**Computed mean nearest-neighbour distance and band gap for crystals that contain sulfur**

Here are 9 crystals that contain sulfur. Their mean nearest-neighbour distance and band gap were calculated with rVV10 in VASP. Only the mean atomic mass is not a calculated value. It follows from the formula.

```
crystal           mean nearest-neighbour distance (Å)  band gap (eV)  mean atomic mass (u)
WMoTe3S (C2/m)                                 2.6018            0.5                115.77
H13C14S2N2 (P-1)                               1.2079            0.8                  8.82
ZrWTe2S2 (P3m1)                                2.6386            0.0                 99.06
NbS2 (Cmcm)                                    2.5030            0.0                 52.34
ZrS2 (R-3m)                                    2.5896            0.9                 51.78
AlS (P6_3/mmc)                                 2.3358            1.5                 29.52
HfSeS (Cm)                                     2.6079            0.7                 96.51
H3C4S (P2_1/c)                                 1.2048            2.4                 10.39
Mo3Se2S4 (P-3m1)                               2.4823            0.0                 63.78
```

- A larger band gap usually goes with a lower mean atomic mass.
- An exception: WMoTe3S has a larger band gap than NbS2 (0.5 eV, 0.0 eV), and still its mean atomic mass is higher (115.77 u, 52.34 u).
- H13C14S2N2 and AlS go against the trend too. The band gap is larger for AlS (1.5 eV against 0.8 eV), but the mean atomic mass of AlS is higher (29.52 u against 8.82 u).